**Table of volume per atom, formation energy and band gap for crystals that contain indium**

For 10 crystals that contain indium, the table lists volume per atom, formation energy and band gap as calculated at the r2SCAN level in the unnamed plane-wave code. The mean atomic mass needs no calculation. I derived it from the formula of each crystal.

```
crystal,structure,volume per atom (Å³),formation energy (eV/atom),band gap (eV),mean atomic mass (u)
Ba10Al10InSb,Pmm2,32.6,-0.45,0.000,85
InN,WC type,13.1,0.48,0.000,64
In2NiCuAg4,Pmm2,16.6,0.04,0.000,98
Ba10Al10InBi,Pmm2,32.9,-0.44,0.000,89
Sc4InBAs6,P3m1,24.6,-0.63,0.194,63
GaInAg2O4,C2/m,13.3,-1.30,0.848,58
Al2In2AsP3,Amm2,23.6,-0.53,1.700,56
NaLiIn2Se4,C222_1,29.7,-0.99,1.971,72
ScAl2InO6,P2_1/c,10.9,-2.87,2.784,31
TaInO4,Cmmm,12.4,-2.58,3.049,60
```

Among the 3 entries that contain oxygen, the band gap averages 2.227 eV. The remaining crystals average 0.552 eV. Crystals with a higher formation energy mostly have a smaller band gap. The tendency does not hold for Al2In2AsP3 and Sc4InBAs6. Although Al2In2AsP3 has the higher formation energy, -0.53 eV/atom compared with -0.63 eV/atom, its band gap of 1.700 eV is larger than the 0.194 eV of Sc4InBAs6.